### Films with (10-10) faces that contain magnesium: density of states near the Fermi level, surface energy and mean nearest-neighbour distance

Below you'll find density of states near the Fermi level, surface energy and mean nearest-neighbour distance of 11 films with (10-10) faces that contain magnesium, as calculated with PBEsol in VASP 6.6.1.

| crystal | crystal structure | film | DOS within 0.2 eV of the Fermi level (states/eV per atom) | surface energy (J/m²) | mean nearest-neighbour distance (Å) |
|---|---|---|---|---|---|
| Mg5Pb(10-10) | P-62m | 19.3 Å | 0.5 | 0.83 | 3.1404 |
| Mg2Sc(10-10) | P6_3/mmc | 11.1 Å | 1.2 | 0.92 | 3.1458 |
| MgAl(10-10) | R-3m | 5.3 Å | 0.4 | 0.82 | 2.7919 |
| CaMg2(10-10) | P6_3/mmc | 5.4 Å | 0.8 | 0.70 | 3.1707 |
| SrCaMg4(10-10) | P6_3mc | 16.5 Å | 0.8 | 0.62 | 3.2666 |
| Mg2Pb(10-10) | CdI2 type | 5.9 Å | 0.3 | 0.58 | 2.9743 |
| MgAl2AgAu2(10-10) | P-3m1 | 15.5 Å | 0.3 | 1.31 | 2.6470 |
| MgPdO2(10-10) | R-3m | 3.5 Å | 0.7 | 0.88 | 1.9975 |
| BaMg2(10-10) | P6_3/mmc | 11.3 Å | 1.0 | 0.52 | 3.2994 |
| Mg(10-10) | hcp | 11.0 Å | 0.4 | 0.67 | 3.1040 |
| SrMg2(10-10) | P6_3/mmc | 16.7 Å | 0.8 | 0.58 | 3.3146 |

- For MgPdO2(10-10) the mean nearest-neighbour distance is 1.9975 Å, the smallest in the set, whereas SrMg2(10-10) reaches 3.3146 Å, the largest.
- By and large, the mean nearest-neighbour distance is larger for crystals whose density of states near the Fermi level is higher.
- An exception shows up with Mg2Sc(10-10), whose density of states near the Fermi level of 1.2 states/eV per atom is higher than that of SrMg2(10-10) (0.8 states/eV per atom). Its mean nearest-neighbour distance, 3.1458 Å, is nonetheless smaller than the 3.3146 Å of SrMg2(10-10).